# Crystals that contain oxygen, minimum optical phonon frequency and band gap

Here are minimum optical phonon frequency and band gap for 8 crystals that contain oxygen. All values come from LDA calculations run in VASP.

```
crystal,structure,min. optical phonon at Γ (cm⁻¹),band gap (eV)
NaAlO2,R-3m,212,5.234
Sc3AlO6,R-3,162,4.049
BaHf2PbO6,Amm2,-33,3.720
KLaO2,R-3m,95,3.579
Li2SeO3,Cc,83,3.571
Na2TaNbO6,R3,85,2.702
Li2TeO3,Cc,68,2.621
La2GaInO6,P4/mmm,-180,1.666
```

NaAlO2 comes out with the highest minimum optical phonon frequency, 212 cm⁻¹. The lowest minimum optical phonon frequency belongs to La2GaInO6, at -180 cm⁻¹. In most cases the crystal with the larger band gap also has the higher minimum optical phonon frequency. Compare BaHf2PbO6 with Na2TaNbO6: band gap is 3.720 eV and 2.702 eV, minimum optical phonon frequency is -33 cm⁻¹ and 85 cm⁻¹. So BaHf2PbO6 has the larger band gap but the lower minimum optical phonon frequency.

In the phonon table below, any negative frequency is an imaginary frequency. Where one shows up, the structure isn't stable as it is. One caveat: calculations of this type can't tell whether all of these crystals can be made, and some are only on paper.